# Calculated band gaps of crystals of space group Pmm2 that contain sulfur

Table contents: band gaps of 13 crystals of space group Pmm2 that contain sulfur, from PBEsol calculations performed with GPAW. All structures had been relaxed with r2SCAN prior to these calculations. The mean atomic mass is not a calculated quantity. It follows directly from the chemical formula.

\begin{tabular}{lrr}
\hline
crystal & mean atomic mass (u) & band gap (eV) \\
\hline
CdHgSeS & 106.01 & 0.000 \\
TlCuSeS & 94.74 & 0.000 \\
ZnCdSeS & 72.21 & 0.863 \\
ScCuSeS & 54.88 & 1.104 \\
Zn4SeS3 & 54.58 & 1.686 \\
Cd2Ge2Te2SeS & 92.04 & 0.000 \\
Mg2Cd2Te2SeS & 79.96 & 1.041 \\
Hg4SeS3 & 122.19 & 0.000 \\
Cd2Hg2Te2SeS & 124.03 & 0.000 \\
AlCuSeS & 50.39 & 0.934 \\
Cd4SeS3 & 78.10 & 0.764 \\
Zn2Cd2Te2SeS & 90.23 & 0.410 \\
InCuSeS & 72.35 & 0.000 \\
\hline
\end{tabular}

Crystals with a larger band gap tend to have a lower mean atomic mass. Compared with InCuSeS, Zn2Cd2Te2SeS has a larger band gap (0.410 eV against 0.000 eV), while its mean atomic mass is higher (90.23 u against 72.35 u). Calculations with PBEsol tend to give band gaps smaller than experiment.